## Maximum gap near the Fermi level, outward shift of the neighbours and defect formation energy of point defects in crystals that contain indium

The table below lists the maximum gap near the Fermi level, outward shift of the neighbours and defect formation energy of 8 point defects in crystals that contain indium, calculated with PBEsol in the unnamed plane-wave code.

| crystal | crystal structure | defect | max. gap near the Fermi level (eV) | mean outward shift of neighbours (Å) | defect formation energy (eV) |
|---|---|---|---|---|---|
| Ba3In2SeO5 | P4/mmm | Ba vacancy (12-fold site), cell of 32 atoms | 1.121 | 0.156 | 7.256 |
| ScZnInO4 | R3m | In-on-Zn antisite, cell of 49 atoms | 1.759 | 0.083 | 0.602 |
| Al2GaIn2P5 | R3m | In-on-Al antisite (site 1 of 2), cell of 30 atoms | 1.072 | 0.137 | 0.700 |
| Sc2AlInO6 | R3 | Al vacancy, cell of 39 atoms | 3.676 | 0.246 | 12.504 |
| AgInTe2 | P-4m2 | Te vacancy, cell of 31 atoms | 0.203 | 0.042 | 1.938 |
| InGaZnO4 | R3m | Ga-on-Zn antisite, cell of 28 atoms | 1.255 | -0.094 | -0.305 |
| ScInO3 | R3c | O vacancy, cell of 39 atoms | 1.925 | -0.053 | 4.515 |
| YAl6GaIn4N12 | P1 | Ga-on-In antisite (site 1 of 4), cell of 24 atoms | 1.718 | -0.147 | -0.990 |

Start with the extremes: the outward shift of the neighbours is largest for the Al vacancy in Sc2AlInO6, at 0.246 Å, and smallest for the Ga-on-In antisite in YAl6GaIn4N12, at -0.147 Å. As a rule, the higher the defect formation energy, the larger the outward shift of the neighbours, though not without exceptions.

An exception is the O vacancy in ScInO3: its defect formation energy is higher than that of the In-on-Zn antisite in ScZnInO4 (4.515 eV against 0.602 eV), yet its outward shift of the neighbours is smaller (-0.053 Å against 0.083 Å). Averaged over the 3 crystals that contain gallium, the outward shift of the neighbours is -0.035 Å. The remaining crystals average 0.095 Å. We treat the defects as neutral and take the pure elements as the source and sink of atoms for their energies.